For each of 17 crystals that contain iron, the table gives the shear modulus and longitudinal speed of sound as calculated with MACE-MPA-0 in MACE.

| crystal | structure | shear modulus (GPa) | longitudinal speed of sound (km/s) |
|---|---|---|---|
| Fe6CoNiB8 | C2 | 152.4 | 7.937 |
| FeNiSi2 | Pmn2_1 | 103.7 | 7.187 |
| La2AlFeO6 | P4/mmm | 103.1 | 6.970 |
| FeNi2Pt | Pmm2 | 96.1 | 5.284 |
| Fe3Ni4Ir2 | Fmm2 | 94.2 | 5.322 |
| MnFeNiPt | Pmmm | 89.6 | 5.119 |
| Fe2NiPt | Cmmm | 84.6 | 5.120 |
| FeNi2Pd | I4/mmm | 79.8 | 5.582 |
| MnFePd3Pt3 | P2/m | 79.4 | 4.632 |
| Fe2NiPt | I4/mmm | 78.0 | 4.949 |
| Fe3NiAg2Pt6 | C2/m | 74.5 | 4.427 |
| Fe4Pd | R-3m | 63.2 | 5.347 |
| Fe3Mo | Cu3Au type | 63.1 | 5.229 |
| Fe5Ni4 | I4/mmm | 58.9 | 5.451 |
| FeCo2Pd2 | I4/mmm | 52.9 | 4.799 |
| Fe12PdPt3 | I4/mmm | 44.2 | 4.500 |
| Sc3Hf3FeTe2 | Amm2 | 36.6 | 3.849 |

Of the crystals listed, Fe6CoNiB8 has the highest shear modulus (152.4 GPa) and Sc3Hf3FeTe2 the lowest shear modulus (36.6 GPa). There is a general tendency for a higher longitudinal speed of sound to be accompanied by a higher shear modulus. The tendency does not hold for Fe5Ni4 and MnFeNiPt. Here the crystal with the higher longitudinal speed of sound, Fe5Ni4 (5.451 km/s against 5.119 km/s), has the lower shear modulus (58.9 GPa against 89.6 GPa).